The following table gathers 9 crystals of space group Cmce, together with their density, band gap and mean nearest-neighbour distance as calculated at the rev-vdW-DF2 level in VASP. The mean atomic mass in the table is not a result of the calculations, since it follows directly from the chemical formula.

| crystal | mean atomic mass (u) | density (g/cm³) | band gap (eV) | mean nearest-neighbour distance (Å) |
|---|---|---|---|---|
| H | 1.0 | 0.141 | 9.1 | 0.75 |
| CO2 | 14.7 | 1.700 | 6.4 | 1.17 |
| GeO | 44.3 | 4.888 | 1.8 | 1.95 |
| SnO | 67.4 | 6.222 | 1.3 | 2.16 |
| PbO | 111.6 | 9.715 | 1.7 | 2.25 |
| As | 74.9 | 5.415 | 0.0 | 2.51 |
| SnS | 75.4 | 4.970 | 0.7 | 2.63 |
| I | 126.9 | 5.249 | 0.8 | 2.83 |
| PbI2 | 153.7 | 5.898 | 2.2 | 3.24 |

There is a general tendency in the table for the density to increase as the mean atomic mass increases. Contrary to this tendency, I has a higher mean atomic mass than SnO (126.9 u against 67.4 u), while its density is lower (5.249 g/cm³ against 6.222 g/cm³). Why is I less dense than SnO despite its heavier atoms? Its atoms each take up 40.1 Å³, whereas those of SnO need only 18.0 Å³, and since density equals mean atomic mass over volume per atom, that is what decides the comparison. Going down the group in GeO 4.888 g/cm³, SnO 6.222 g/cm³, PbO 9.715 g/cm³, the density increases from one member to the next.